**Calculated minimum optical phonon frequency, lattice parameter a and band gap of crystals of space group P3m1 that contain nitrogen**

The following 6 crystals of space group P3m1 that contain nitrogen are shown with minimum optical phonon frequency, lattice parameter a and band gap. The calculations used PBE+rVV10L and were run in VASP 6.6.1.

| crystal | min. optical phonon at Γ (cm⁻¹) | a (Å) | band gap (eV) |
|---|---|---|---|
| AlBN2 | 302.9 | 2.865 | 4.17 |
| ScAlN2 | 202.1 | 3.336 | 3.11 |
| GaAlN2 | 181.1 | 3.164 | 2.70 |
| InAlN2 | 142.1 | 3.327 | 0.85 |
| Zn2IN | 61.5 | 3.642 | 0.15 |
| Zn2NCl | 72.1 | 3.459 | 0.00 |

- At 302.9 cm⁻¹, the minimum optical phonon frequency of AlBN2 is the highest here. The minimum optical phonon frequency of Zn2IN, 61.5 cm⁻¹, is the lowest.
- In general, the higher the minimum optical phonon frequency, the larger the band gap.
- An exception is Zn2NCl. It has a higher minimum optical phonon frequency than Zn2IN (72.1 cm⁻¹ and 61.5 cm⁻¹), yet a smaller band gap (0.00 eV and 0.15 eV).